Point defects in crystals that contain niobium: change in volume per atom and distance to the site's neighbours

Below are the change in volume per atom and distance to the site's neighbours of 13 point defects in crystals that contain niobium. All values come from calculations with MACE-MPA-0 in MACE.

<table>
<tr><th>crystal</th><th>crystal structure</th><th>defect</th><th>change in volume (%)</th><th>mean distance to neighbours (Å)</th></tr>
<tr><td>Nb5Si3</td><td>P6_3/mcm</td><td>10% Hf</td><td>0.70</td><td>2.686</td></tr>
<tr><td>Nb3Sb</td><td>P4_2/mmc</td><td>25% Pb, −2.4% biaxial strain in the (001) plane</td><td>0.36</td><td>2.958</td></tr>
<tr><td>TaNbC2</td><td>R-3m</td><td>Sc-doped, cell of 28 atoms</td><td>0.35</td><td>2.279</td></tr>
<tr><td>NbPbS2</td><td>P6_3/mmc</td><td>25% Se</td><td>3.56</td><td>2.607</td></tr>
<tr><td>TaNbN2</td><td>P-6m2</td><td>O-doped, cell of 36 atoms</td><td>0.18</td><td>2.275</td></tr>
<tr><td>HfTaNb2C4</td><td>Cmmm</td><td>6.25% O</td><td>0.15</td><td>2.348</td></tr>
<tr><td>KBa2Nb3O9</td><td>P-3m1</td><td>16.7% W</td><td>0.83</td><td>2.138</td></tr>
<tr><td>Li3NbS4</td><td>P-43m</td><td>16.7% Ga</td><td>5.32</td><td>2.828</td></tr>
<tr><td>TaNb2P3</td><td>Fdd2</td><td>25% Zr</td><td>1.46</td><td>2.572</td></tr>
<tr><td>TaNb3C3</td><td>R3m</td><td>Zr-doped, cell of 28 atoms</td><td>1.05</td><td>2.251</td></tr>
<tr><td>ZrTaNb2N4</td><td>P3m1</td><td>Sb-doped, −2.4% biaxial strain in the (0001) plane, cell of 32 atoms</td><td>1.57</td><td>2.279</td></tr>
<tr><td>Nb6SnPb</td><td>Pm-3</td><td>Mg-doped, cell of 32 atoms</td><td>0.04</td><td>2.943</td></tr>
<tr><td>Nb4AlC3</td><td>P6_3/mmc</td><td>16.7% Si</td><td>-0.47</td><td>2.987</td></tr>
</table>

Between the change in volume per atom and the distance to the site's neighbours, no clear relation can be seen in these results. On average, the distance to the site's neighbours is 2.334 Å for the 6 crystals that contain tantalum and 2.735 Å for the rest. Of all entries, Nb4AlC3 with 16.7% Si shows the largest distance to the site's neighbours and KBa2Nb3O9 with 16.7% W the smallest, with 2.987 Å and 2.138 Å respectively.